For 8 point defects in crystals that contain cobalt, the table gives the density of states near the Fermi level, maximum atomic spin moment and defect formation energy as we calculate them with PBEsol, using VASP.

```
crystal	crystal structure	defect	DOS within 0.4 eV of the Fermi level (states/eV per atom)	max. spin moment of an atom (μB)	defect formation energy (eV)
Co2Sb	P4/nmm	Sb vacancy, cell of 23 atoms	1.389	1.3	2.96
TaCoW2	F-43m	W vacancy (next to 4 Co and 4 W), cell of 31 atoms	0.802	1.2	2.58
Al9Co7	Pm-3m	Al-on-Co antisite (site 2 of 3), cell of 32 atoms	0.505	0.4	2.32
CoNiB	Ima2	O interstitial, cell of 25 atoms	0.854	0.3	2.12
AlFeCo2	Heusler	Co-on-Al antisite, cell of 32 atoms	0.544	2.7	1.80
AlCoNi	P3m1	Al vacancy, cell of 26 atoms	1.073	1.4	1.37
AlCoCu2	R-3m	Cu vacancy, cell of 35 atoms	0.705	1.7	1.28
FeCo	CsCl type	Co-on-Fe antisite, cell of 32 atoms	0.793	2.7	0.25
```

Crystals with a larger maximum atomic spin moment mostly have a lower defect formation energy. The Sb vacancy in Co2Sb and the O interstitial in CoNiB go against this tendency. The maximum atomic spin moment of the Sb vacancy in Co2Sb is larger (1.3 μB against 0.3 μB), yet its defect formation energy is higher (2.96 eV against 2.12 eV).